Calculations with r2SCAN+SOC in the unnamed plane-wave code supplied the Fermi velocity, lattice parameter a and density for the 15 crystals of the Cu3Au type listed here.

```
crystal  mean Fermi velocity (×10⁵ m/s)   a (Å)  density (g/cm³)
ThRh3                              4.54  4.1019           13.010
TaRh3                              5.53  3.8638           14.096
La3In                              2.91  5.0754            6.751
ThPt3                              1.73  4.2112           18.172
HfRh3                              4.53  3.9149           13.484
TiPd3                              2.63  3.8931           10.332
Ti3Sn                              2.12  4.1538            6.078
TaRu3                              4.99  3.8722           13.847
TaPt3                              2.51  3.9689           20.350
NbRh3                              5.45  3.8668           11.535
LaPd3                              7.91  4.2011           10.261
Ag3Pd                              9.72  4.0479           10.766
ZrIr3                              4.98  3.9553           17.923
PaIr3                              6.30  4.0638           19.984
Pt3Sn                              2.68  4.0236           17.946
```

No consistent connection between lattice parameter a and density can be read from these values.